# Results for crystals of three elements: volume per atom, elastic constant C11, Poisson's ratio and transverse speed of sound

Calculations with CHGNet 0.3.0 in the chgnet package were carried out for 11 crystals of three elements. The table gives the resulting volume per atom, elastic constant C11, Poisson's ratio and transverse speed of sound.

<table>
<tr><th>crystal</th><th>volume per atom (Å³)</th><th>C11 (GPa)</th><th>Poisson's ratio</th><th>transverse speed of sound (km/s)</th></tr>
<tr><td>Re2MoO9 (P4/mmm)</td><td>13.84</td><td>510.41</td><td>0.290</td><td>3.950</td></tr>
<tr><td>CdCoO2 (P4/mmm)</td><td>11.84</td><td>227.98</td><td>0.394</td><td>2.297</td></tr>
<tr><td>Ba2HfO4 (I4/mmm)</td><td>17.16</td><td>192.74</td><td>0.308</td><td>2.522</td></tr>
<tr><td>MnNi2O3 (P-3m1)</td><td>10.07</td><td>161.93</td><td>0.293</td><td>2.807</td></tr>
<tr><td>Fe3AsO7 (R3m)</td><td>12.77</td><td>117.03</td><td>0.352</td><td>2.652</td></tr>
<tr><td>HfSO (P2_13)</td><td>15.45</td><td>111.92</td><td>0.404</td><td>1.585</td></tr>
<tr><td>LiCrS2 (P-3m1)</td><td>16.04</td><td>107.87</td><td>0.320</td><td>2.794</td></tr>
<tr><td>Sr3BiAs (Pm-3m)</td><td>39.56</td><td>66.13</td><td>0.332</td><td>1.481</td></tr>
<tr><td>Na2NiF6 (Fm-3m)</td><td>12.34</td><td>53.24</td><td>0.344</td><td>1.993</td></tr>
<tr><td>LiInTe2 (I-42d)</td><td>33.83</td><td>32.69</td><td>0.472</td><td>0.625</td></tr>
<tr><td>CsGeBr3 (cubic perovskite)</td><td>35.12</td><td>27.95</td><td>0.368</td><td>1.195</td></tr>
</table>

As a rule, the crystals whose transverse speed of sound is higher are those whose Poisson's ratio is lower. The tendency is not without exceptions. The tendency does not hold for CdCoO2 and Sr3BiAs: with 2.297 km/s the transverse speed of sound of CdCoO2 is higher than the 1.481 km/s of Sr3BiAs, while the Poisson's ratio of CdCoO2, 0.394, is higher than that of Sr3BiAs, 0.332. Of the crystals in the table, LiInTe2 has the highest Poisson's ratio at 0.472, and Re2MoO9 the lowest at 0.290.